## Results for point defects in crystals that contain magnesium: maximum gap near the Fermi level, distance to the site's neighbours and change in volume per atom

Calculations with r2SCAN in VASP gave the maximum gap near the Fermi level, distance to the site's neighbours and change in volume per atom of 7 point defects in crystals that contain magnesium, which are listed in the table.

\begin{tabular}{lrrrrr}
\hline
crystal & crystal structure & defect & max. gap near the Fermi level (eV) & mean distance to neighbours (Å) & change in volume (\%) \\
\hline
MgHgTeSe & P3m1 & 11.1\% Al & 0.247 & 2.5865 & 0.2 \\
Mg2Si & antifluorite & Ag-doped, cell of 48 atoms & 0.471 & 2.7652 & -0.4 \\
MgCd3O4 & Amm2 & La-doped, cell of 32 atoms & 0.824 & 2.2974 & 3.7 \\
MgRh2O4 & spinel & Ir-doped, cell of 28 atoms & 1.219 & 2.0771 & 0.6 \\
Mg4Zn3O7 & R-3m & 11.1\% In & 2.418 & 2.2139 & 3.0 \\
MgZnO2 & C2/m & H-doped, cell of 36 atoms & 2.927 & 2.2239 & 2.2 \\
MgO & rock salt & 12.5\% F & 4.592 & 2.2049 & 6.5 \\
\hline
\end{tabular}

Across the table, the maximum gap near the Fermi level ranged from 0.247 eV for MgHgTeSe with 11.1% Al to 4.592 eV for MgO with 12.5% F. Crystals with a larger maximum gap near the Fermi level mostly had a larger change in volume per atom as well. Against this, H-doped MgZnO2 had a larger maximum gap near the Fermi level than La-doped MgCd3O4 (2.927 eV and 0.824 eV), while its change in volume per atom was smaller (2.2 % and 3.7 %).